**Mean nearest-neighbour distance, minimum direct gap and formation energy for a set of crystals that contain gallium**

Below are 18 crystals that contain gallium with their mean nearest-neighbour distance, minimum direct gap and formation energy, as calculated using SIESTA with PBEsol. Some of these crystals exist only on paper, and calculations like these do not tell which ones can be made.

```
crystal     structure  mean nearest-neighbour distance (Å)  minimum direct gap (eV)  formation energy (eV/atom)
AlGaInN3         P3m1                                1.959                      0.9                     -0.7685
YAl4GaN6         P3m1                                1.931                      2.6                     -1.3979
AlGa3InN5         R3m                                1.952                      0.8                     -0.7357
GaCd2AgS4      Pmn2_1                                2.386                      1.2                     -0.5899
Al7GaN8          Pmm2                                1.900                      3.1                     -1.5097
GaOs2P           P2_1                                2.347                      0.3                     -0.1241
AlGaSbP          Pmm2                                2.476                      0.4                     -0.2334
KGaF4           I-4m2                                1.961                      5.1                     -2.7065
GaIn4As2P3      I-4m2                                2.538                      0.3                     -0.2144
LuGaO3            R3m                                2.076                      1.3                     -2.4040
Ga3InN4         P-43m                                1.994                      1.0                     -0.5497
AlGa3Sb2P2       Amm2                                2.475                      0.2                     -0.2109
GaInO3           C2/m                                1.919                      1.4                     -1.7834
Ga2In2AsP3         Pm                                2.446                      0.2                     -0.2394
AlGaAsP           R3m                                2.400                      1.2                     -0.4172
ScGaO3           C2/m                                1.898                      3.3                     -2.8426
GaAgSnS4          I-4                                2.362                      1.4                     -0.4770
Y6ScGaN8         R-3m                                2.359                      0.8                     -1.8655
```

The largest mean nearest-neighbour distance in the table belongs to GaIn4As2P3 (2.538 Å), the smallest to ScGaO3 (1.898 Å). Mean nearest-neighbour distance and formation energy tend to rise together here, with some exceptions. One exception: Y6ScGaN8 has the larger mean nearest-neighbour distance (2.359 Å against 1.952 Å for AlGa3InN5), yet its formation energy (-1.8655 eV/atom) is lower than that of AlGa3InN5 (-0.7357 eV/atom). With a mean nearest-neighbour distance of 1.900 Å for Al7GaN8 and 1.898 Å for ScGaO3, the two are close in mean nearest-neighbour distance. Their formation energies, -1.5097 eV/atom and -2.8426 eV/atom, are not.